Films that contain tellurium, calculated mean nearest-neighbour distance, minimum direct gap, ionisation energy and surface energy

This table contains 16 films that contain tellurium and their mean nearest-neighbour distance, minimum direct gap, ionisation energy and surface energy, each calculated with PBEsol in VASP.

```
crystal,crystal structure,film,mean nearest-neighbour distance (Å),minimum direct gap (eV),ionisation energy (eV),surface energy (J/m²)
CdHg2Te3(010),Imm2,13.8 Å,2.7802,0.6,5.025,0.18
MgHg4Te5(100),I-4m2,6.9 Å,2.7708,0.8,4.914,0.23
CdTe(10-10),wurtzite,4.0 Å,2.7503,1.8,5.345,0.22
Bi2Sb2Te3Se3(010),C2/m,6.3 Å,2.7394,0.2,4.809,0.52
MgTe(10-10),wurtzite,4.0 Å,2.7205,2.9,5.840,0.30
CdPbTeS(11-20),R3m,6.3 Å,2.6612,2.0,5.020,0.27
Cd2TeSe(11-20),P3m1,6.7 Å,2.6399,1.7,5.624,0.26
MgZnTe2(11-20),R3m,6.6 Å,2.6353,2.0,5.453,0.35
ZnCdTe2(11-20),R3m,4.4 Å,2.6119,2.2,5.403,0.24
IrSbTe(100),Pca2_1,16.0 Å,2.6011,0.4,4.846,1.19
ZnTe(11-20),wurtzite,10.7 Å,2.5888,2.0,5.280,0.30
Sb2TeSeS(010),P2_1/m,8.1 Å,2.5644,1.3,4.975,0.29
AlCuTe2(11-20),P3m1,4.2 Å,2.5219,1.8,5.226,0.29
GaInTeS(100),Pmn2_1,6.1 Å,2.5169,0.5,5.108,0.53
Zn3Te2Se(11-20),P3m1,4.2 Å,2.4678,2.4,5.502,0.27
Zn3Cd2Te2S3(11-20),R3m,4.1 Å,2.3526,2.5,5.805,0.20
```

In most cases, a higher ionisation energy goes with a larger minimum direct gap. The tendency does not hold for Cd2TeSe(11-20) and CdPbTeS(11-20). Although Cd2TeSe(11-20) has the higher ionisation energy, 5.624 eV compared with 5.020 eV, its minimum direct gap of 1.7 eV is smaller than the 2.0 eV of CdPbTeS(11-20). Averaged over the 3 crystals that contain antimony, the ionisation energy is 4.877 eV, against 5.350 eV for the rest.